Fermi velocity and bulk modulus of selected crystals of two elements

The table lists the Fermi velocity and bulk modulus of 10 crystals of two elements, calculated with PBE in CP2K.

| crystal | structure | mean Fermi velocity (×10⁵ m/s) | bulk modulus (GPa) |
|---|---|---|---|
| Rh3Ge | Cu3Au type | 2.4 | 209 |
| CuIr | WC type | 3.0 | 233 |
| TaAs | NiAs type | 3.7 | 171 |
| TiW2 | I4/mmm | 4.2 | 214 |
| AuPt | CsCl type | 4.3 | 189 |
| Al3Ir | Pmm2 | 4.9 | 146 |
| TaNb3 | Fm-3m | 5.3 | 175 |
| TaAs | rock salt | 6.3 | 156 |
| PtSi | rock salt | 9.2 | 164 |
| PtSi | zinc blende | 9.3 | 123 |

On the whole, the bulk modulus is lower where the Fermi velocity is higher. The tendency does not hold for AuPt and TaAs (NiAs type). Although AuPt has the higher Fermi velocity of the two (4.3 ×10⁵ m/s, 3.7 ×10⁵ m/s), its bulk modulus of 189 GPa is higher than the 171 GPa of TaAs (NiAs type).

Likewise, PtSi (rock salt) and Al3Ir do not follow the pattern. PtSi (rock salt) has the higher Fermi velocity, 9.2 ×10⁵ m/s against 4.9 ×10⁵ m/s. Its bulk modulus, however, is higher than the one obtained for Al3Ir: 164 GPa compared with 146 GPa. CuIr has the highest bulk modulus in the table (233 GPa) and PtSi (zinc blende) the lowest (123 GPa).